The bulk modulus and band gap of crystals that contain germanium

For 8 crystals that contain germanium, the following table gives the bulk modulus and band gap. All values were calculated with PBE, using VASP.

\begin{tabular}{lrrr}
\hline
crystal & structure & bulk modulus (GPa) & band gap (eV) \\
\hline
SiGe2SnO8 & P2/m & 209.4 & 1.4 \\
Pt4SiGe & Cmmm & 192.0 & 0.0 \\
TiPtGe & half-Heusler & 152.3 & 0.9 \\
GeSnN2 & R-3m & 140.8 & 0.0 \\
MgTiGeSnO6 & R3 & 102.1 & 1.2 \\
Be2SiGeAs4 & I-4 & 72.8 & 0.6 \\
GeS & R3m & 37.5 & 0.5 \\
Cs2GePbI6 & P4/mmm & 15.8 & 0.9 \\
\hline
\end{tabular}

Knowing the bulk modulus of a crystal in this table tells us little about its band gap. It should be borne in mind that such calculations say nothing about whether each of these crystals can be prepared. Some are known only on paper.